**Crystals of three elements: transverse speed of sound, lattice thermal conductivity at 300 K and mean nearest-neighbour distance**

Here is a table of 6 crystals of three elements with their transverse speed of sound, lattice thermal conductivity at 300 K and mean nearest-neighbour distance, all calculated with PBEsol in Quantum ESPRESSO.

| crystal | structure | transverse speed of sound (km/s) | lattice thermal conductivity at 300 K (W/(m K)) | mean nearest-neighbour distance (Å) |
|---|---|---|---|---|
| MgAl2O4 | spinel | 5.263 | 33.64 | 1.928 |
| ScNiSb | half-Heusler | 3.275 | 15.29 | 2.611 |
| La2SeO2 | P-3m1 | 2.823 | 10.54 | 2.534 |
| NaNbSe2 | P6_3/mmc | 2.740 | 8.72 | 2.683 |
| Li4SeS | P4/mmm | 3.563 | 8.04 | 2.493 |
| AlIn2N3 | P-3m1 | 3.967 | 7.54 | 2.199 |

Of all the entries, MgAl2O4 comes out with the highest transverse speed of sound (5.263 km/s) and NaNbSe2 with the lowest (2.740 km/s). The mean nearest-neighbour distance and the transverse speed of sound broadly run in opposite directions here. A larger mean nearest-neighbour distance usually means a lower transverse speed of sound, though not in every case. The trend does not hold everywhere. ScNiSb has a larger mean nearest-neighbour distance than La2SeO2 (2.611 Å vs. 2.534 Å), and still its transverse speed of sound (3.275 km/s) is higher than that of La2SeO2 (2.823 km/s). The 3 crystals that contain selenium have a mean transverse speed of sound of 3.042 km/s, while the rest average 4.168 km/s.